Using VASP with r2SCAN, we calculated the band gaps of 10 crystals of space group P-4m2, and the results are collected in the table. Values of mean atomic mass follow from the formula alone.

```
crystal   band gap (eV)  mean atomic mass (u)
In2BiP              0.0                117.40
In4Sb3As            0.0                112.44
CdHgS2              0.6                 94.28
B2BiSb              0.8                 88.09
BeGeSb2             0.0                 81.29
ZnBe5Te6            2.3                 73.00
AlBSb2              0.1                 70.33
Ga4As3P             1.2                 66.83
Ga2AsP              1.6                 61.34
Al4SbP3             1.0                 40.33
```

- Mean band gap: 0.4 eV for the 5 crystals that contain antimony, 1.1 eV for the others.
- Sorting by mean atomic mass shows a tendency: the higher the mean atomic mass, the smaller the band gap, with some departures.
- For ZnBe5Te6 (mean atomic mass 73.00 u, band gap 2.3 eV) and Al4SbP3 (mean atomic mass 40.33 u, band gap 1.0 eV), the tendency fails: the higher mean atomic mass belongs to ZnBe5Te6, yet its band gap is larger.